### Table of elastic constant C13 and maximum zone-centre phonon frequency without LO shift for crystals of space group R3m

The table lists the elastic constant C13 and maximum zone-centre phonon frequency without LO shift of 10 crystals of space group R3m. All values were calculated with PET-OMat-S+D3(BJ) in UPET.

```
crystal    C13 (GPa)  max. phonon at Γ, no LO shift (cm⁻¹)
ScAsTeSe2       28.3                                 261.0
SiPbAs2          4.5                                 425.4
Al4TeSe2S        8.4                                 453.6
YScN2           90.3                                 592.8
SiGeSn2         23.2                                 332.2
GePbAs2          2.8                                 281.3
MgZnSe2         35.7                                 299.8
YAgTeSe         46.7                                 168.9
SnPbAs2         14.5                                 238.5
Hf2BrN2Cl       11.9                                 619.3
```

No crystal in the table has an elastic constant C13 above that of YScN2, which is 90.3 GPa. None has an elastic constant C13 below that of GePbAs2, which is 2.8 GPa. In this table, the elastic constant C13 and the maximum zone-centre phonon frequency without LO shift show no clear relation. In the series SiPbAs2 4.5 GPa, GePbAs2 2.8 GPa, SnPbAs2 14.5 GPa, one element is replaced by the next one down its group. The elastic constant C13 shows no steady trend along the series.